**Comparing maximum shift of a host atom, outward shift of the neighbours and defect formation energy across mercury vacancies**

For 12 mercury vacancies, the maximum shift of a host atom, outward shift of the neighbours and defect formation energy were calculated with PET-OMAD-S. The calculations were done in UPET 0.3.1. The table shows the results.

```
crystal,crystal structure,defect,max. shift of a host atom (Å),mean outward shift of neighbours (Å),defect formation energy (eV)
LiHg,CsCl type,"Hg vacancy, cell of 31 atoms",0.084,-0.084,0.14
Cu2HgSiTe4,I-42m,"Hg vacancy, cell of 31 atoms",0.285,-0.276,0.72
LaHg2,P6/mmm,"Hg vacancy, cell of 35 atoms",0.195,-0.134,1.00
HgZnTe2,P3m1,"Hg vacancy, cell of 35 atoms",0.433,-0.362,1.20
CdHg5Te6,P31m,"Hg vacancy (site 1 of 2), cell of 35 atoms",0.356,-0.341,1.39
HgSe,P3_121,"Hg vacancy, cell of 23 atoms",0.286,0.135,1.44
ZnHg2Te3,Cm,"Hg vacancy (site 4 of 4), cell of 23 atoms",0.352,-0.303,1.47
CdHgTeS,P-4m2,"Hg vacancy, cell of 31 atoms",0.638,-0.297,1.54
MgCdHgTe3,Imm2,"Hg vacancy, cell of 29 atoms",0.346,-0.335,1.69
Hg2SeS,P-4m2,"Hg vacancy, cell of 31 atoms",0.359,-0.246,2.06
ZnHgS2,P3m1,"Hg vacancy, cell of 35 atoms",0.306,-0.238,2.28
Ti3Hg,Pm-3n,"Hg vacancy, cell of 31 atoms",0.034,-0.034,2.56
```

The columns for maximum shift of a host atom and outward shift of the neighbours show a trend. The outward shift of the neighbours mostly decreases as the maximum shift of a host atom increases. Comparing the Hg vacancy in CdHgTeS and the Hg vacancy in CdHg5Te6 shows an exception. The maximum shift of a host atom is larger for the Hg vacancy in CdHgTeS (0.638 Å) than for the Hg vacancy in CdHg5Te6 (0.356 Å). The outward shift of the neighbours, however, is larger for the Hg vacancy in CdHgTeS (-0.297 Å) than for the Hg vacancy in CdHg5Te6 (-0.341 Å). The tendency also fails for the Hg vacancy in Hg2SeS and the Hg vacancy in MgCdHgTe3. The Hg vacancy in Hg2SeS has a maximum shift of a host atom of 0.359 Å, while the Hg vacancy in MgCdHgTe3 has 0.346 Å. So the Hg vacancy in Hg2SeS has the larger maximum shift of a host atom. Its outward shift of the neighbours is larger, though, with -0.246 Å against -0.335 Å for the Hg vacancy in MgCdHgTe3. The Hg vacancy in Cu2HgSiTe4 has a maximum shift of a host atom of 0.285 Å, and the Hg vacancy in HgSe has 0.286 Å. These are nearly the same. Their values of outward shift of the neighbours, -0.276 Å and 0.135 Å, are clearly different. The maximum shift of a host atom ranges from 0.034 Å for the Hg vacancy in Ti3Hg to 0.638 Å for the Hg vacancy in CdHgTeS. A mean maximum shift of a host atom of 0.402 Å is found for the 6 crystals that contain tellurium. The remaining crystals give a mean of 0.211 Å. All defects here carry no charge. The energies refer to atoms exchanged with the pure elements.